# Density, mean nearest-neighbour distance and formation energy across crystals that contain selenium

MACE calculations at the MACE-MPA-0+D3(BJ) level gave the density, mean nearest-neighbour distance and formation energy of the 6 crystals that contain selenium listed here. Mean atomic masses are taken from the formula and were not calculated.

```
crystal,mean atomic mass (u),density (g/cm³),mean nearest-neighbour distance (Å),formation energy (eV/atom)
Zn4Se3S (Cc),66,5.0,2.39,-0.7272
WMoSe2S2 (Pm),84,7.3,2.45,-0.8064
Sn2SeS3 (P3m1),69,4.9,2.60,-0.5091
GaIn3Te2SeS (Cm),98,5.3,2.64,-0.4047
Cd4HgSe5 (P3m1),105,6.0,2.66,-0.5025
Mg2Cd4Te3Se3 (P3m1),93,5.0,2.68,-0.6339
```

Formation energy and mean atomic mass mostly rise together here. Zn4Se3S runs against this: its formation energy is higher than that of WMoSe2S2 (−0.7272 eV/atom against −0.8064 eV/atom), but its mean atomic mass is lower (66 u against 84 u). The formation energy ranges from −0.8064 eV/atom for WMoSe2S2 to −0.4047 eV/atom for GaIn3Te2SeS.